I calculated the band gap and surface energy of 14 films with (11-20) faces that contain sulfur with PBEsol in GPAW 26.7.0, and the table below lists the results.

| crystal | crystal structure | film | band gap (eV) | surface energy (J/m²) |
|---|---|---|---|---|
| ZnSiCS(11-20) | R3m | 4.9 Å | 0.000 | 1.29 |
| Al2CS(11-20) | P3m1 | 3.4 Å | 1.816 | 1.05 |
| CdSiCS(11-20) | P3m1 | 5.0 Å | 0.000 | 0.88 |
| ScCuS2(11-20) | P3m1 | 7.4 Å | 1.385 | 0.71 |
| Pb3Se2S(11-20) | P-3m1 | 6.4 Å | 0.000 | 0.60 |
| NaInS2(11-20) | R-3m | 7.6 Å | 2.267 | 0.48 |
| BaPbS2(11-20) | R-3m | 8.7 Å | 1.922 | 0.45 |
| CsLiS(11-20) | P6_3/mmc | 8.5 Å | 2.131 | 0.34 |
| Zn4Te2SeS(11-20) | P3m1 | 8.2 Å | 1.978 | 0.25 |
| CdHgTeS(11-20) | P3m1 | 6.6 Å | 1.382 | 0.19 |
| HgS(11-20) | wurtzite | 4.2 Å | 1.501 | 0.18 |
| Hg3Te2S(11-20) | P3m1 | 6.7 Å | 0.790 | 0.18 |
| ZnHgSeS(11-20) | P3m1 | 8.0 Å | 1.318 | 0.16 |
| Cs2GeCS(11-20) | P-6m2 | 5.3 Å | 0.000 | −0.36 |

The band gap does not follow the surface energy in any obvious way here. The surface energy runs from −0.36 J/m² for Cs2GeCS(11-20) up to 1.29 J/m² for ZnSiCS(11-20).